**Formation energy, mean nearest-neighbour distance and longitudinal speed of sound of crystals of four elements**

The table below lists formation energy, mean nearest-neighbour distance and longitudinal speed of sound for 9 crystals of four elements. All values were calculated with revPBE+D3(BJ) in CP2K.

| crystal | formation energy (eV/atom) | mean nearest-neighbour distance (Å) | longitudinal speed of sound (km/s) |
|---|---|---|---|
| Mg2GeSnO6 (R3) | −2.00 | 1.9693 | 7.195 |
| Zn2Cd3SeS4 (R3m) | −0.72 | 2.4410 | 4.210 |
| Cd2HgTe2Se (I-4m2) | −0.35 | 2.7378 | 3.058 |
| Si3Ge2SnC2 (P3m1) | 0.43 | 2.0608 | 6.087 |
| Cd3Hg2SeS4 (R3m) | −0.50 | 2.5492 | 3.479 |
| Zn2Hg2SeS3 (P3m1) | −0.49 | 2.4055 | 3.646 |
| Cd2HgSe2S (I-4m2) | −0.46 | 2.5957 | 3.359 |
| Si3Ge2PbC2 (P3m1) | 0.57 | 2.0717 | 5.176 |
| SrHgPBr (Pmm2) | −0.90 | 2.7703 | 2.581 |

Among these crystals, Mg2GeSnO6 has the highest longitudinal speed of sound (7.195 km/s) and SrHgPBr the lowest (2.581 km/s). The mean nearest-neighbour distance and the longitudinal speed of sound broadly move in opposite directions: where the mean nearest-neighbour distance is larger, the longitudinal speed of sound is mostly lower. Compare Zn2Cd3SeS4 and Zn2Hg2SeS3: the mean nearest-neighbour distance is larger for Zn2Cd3SeS4 (2.4410 Å against 2.4055 Å), while the longitudinal speed of sound of Zn2Cd3SeS4 is higher (4.210 km/s against 3.646 km/s). The mean longitudinal speed of sound comes to 6.153 km/s across the 3 crystals that contain germanium, and to 3.389 km/s across the others.